Poisson's ratio and linear thermal expansion coefficient at 300 K of crystals of space group Im-3m

For 8 crystals of space group Im-3m, we calculated the Poisson's ratio and linear thermal expansion coefficient at 300 K. The calculations used PET-OMAD-S and were carried out in UPET 0.3.1.

| crystal | Poisson's ratio | linear thermal expansion at 300 K (×10⁻⁶/K) |
|---|---|---|
| Ti3Ru4Si | 0.26 | 7 |
| Al4CoRu3 | 0.27 | 8 |
| RuOs3Si4 | 0.30 | 9 |
| Al3Ru4Si | 0.28 | 9 |
| Sc3ZrRu4 | 0.33 | 9 |
| Al4Ni3Rh | 0.37 | 13 |
| Li3ScPd4 | 0.34 | 18 |
| Mg3CdAg4 | 0.35 | 23 |

In most cases, the crystals with the higher Poisson's ratio also show the larger linear thermal expansion coefficient at 300 K. Compare Al4Ni3Rh with Li3ScPd4. The Poisson's ratio is 0.37 for Al4Ni3Rh and 0.34 for Li3ScPd4. The linear thermal expansion coefficient at 300 K is 13 ×10⁻⁶/K for Al4Ni3Rh and 18 ×10⁻⁶/K for Li3ScPd4. So Al4Ni3Rh has the higher Poisson's ratio but the smaller linear thermal expansion coefficient at 300 K. Split the table in two. The 5 crystals that contain ruthenium average 8 ×10⁻⁶/K in linear thermal expansion coefficient at 300 K, and the remaining ones average 18 ×10⁻⁶/K.